Point defects in crystals that contain sulfur: calculated gap between filled and empty levels and maximum atomic spin moment

The following table gives calculated gap between filled and empty levels and maximum atomic spin moment for 8 point defects in crystals that contain sulfur. The calculations used r2SCAN and were carried out in VASP 6.6.1. The structures used here were first relaxed with PBEsol. The tabulated values were then calculated on those fixed structures.

| crystal | crystal structure | defect | gap between filled and empty levels (eV) | max. spin moment of an atom (μB) |
|---|---|---|---|---|
| ZnIn2S4 | spinel | Li-doped, cell of 28 atoms | 0.000 | 0.06 |
| Mg3CdS4 | R3m | In-doped, −1.5% biaxial strain in the (111) plane, cell of 32 atoms | 0.000 | 0.25 |
| BaNa2S2 | P-3m1 | Na vacancy, cell of 29 atoms | 0.000 | 0.08 |
| Ba2TeS | R-3m | 14.3% As, −0.75% biaxial strain in the (0001) plane | 0.156 | 0.33 |
| CrCuS2 | R3m | S-on-Cu antisite, +3% biaxial strain in the (0001) plane, cell of 28 atoms | 0.344 | 3.05 |
| LiPt2S3 | R-3m | 25% Co | 0.556 | 1.09 |
| In2S3 | Cc | 25% Mg | 0.795 | 0.37 |
| CrAuS2 | R-3m | C interstitial, cell of 33 atoms | 0.817 | 2.96 |

The table shows a positive tendency between maximum atomic spin moment and gap between filled and empty levels. A larger maximum atomic spin moment mostly comes with a larger gap between filled and empty levels. A counterexample: the S-on-Cu antisite in CrCuS2 (maximum atomic spin moment 3.05 μB, gap between filled and empty levels 0.344 eV) and In2S3 with 25% Mg (maximum atomic spin moment 0.37 μB, gap between filled and empty levels 0.795 eV). The maximum atomic spin moment of the S-on-Cu antisite in CrCuS2 is larger, yet its gap between filled and empty levels is smaller.